Crystals that contain tantalum: Poisson's ratio and Debye temperature

In this example, 10 crystals that contain tantalum are compared. Their Poisson's ratio and Debye temperature were calculated with LDA, using GPAW. It should be kept in mind that the mean atomic mass follows from the formula and is not a result of the calculations.

\begin{tabular}{lrrr}
\hline
crystal & mean atomic mass (u) & Poisson's ratio & elastic Debye temperature (K) \\
\hline
TiTaNb2 (Heusler) & 103.7 & 0.43 & 212 \\
TiTaGe2 (Amm2) & 93.5 & 0.37 & 296 \\
TaPt (Pmma) & 188.0 & 0.30 & 334 \\
TaW2 (I4/mmm) & 182.9 & 0.30 & 351 \\
TaVF (Cm) & 83.6 & 0.32 & 357 \\
TaRuW2 (F-43m) & 162.4 & 0.32 & 360 \\
TaBeSi (P6\_3/mmc) & 72.7 & 0.23 & 521 \\
BaTaNO2 (P4/mmm) & 72.9 & 0.23 & 548 \\
TiTaAl6 (Cmmm) & 48.8 & 0.18 & 592 \\
TaB2 (P6/mmm) & 67.5 & 0.22 & 674 \\
\hline
\end{tabular}

A higher Debye temperature mostly goes with a lower Poisson's ratio in this table, but not in every case. Not all crystals follow the trend, as TaVF and TaPt show. The Debye temperature is higher for TaVF (357 K versus 334 K), but the Poisson's ratio of TaVF, 0.32, is higher than that of TaPt, 0.30. The lowest Poisson's ratio in this set, 0.18, belongs to TiTaAl6, and the highest Poisson's ratio, 0.43, belongs to TiTaNb2.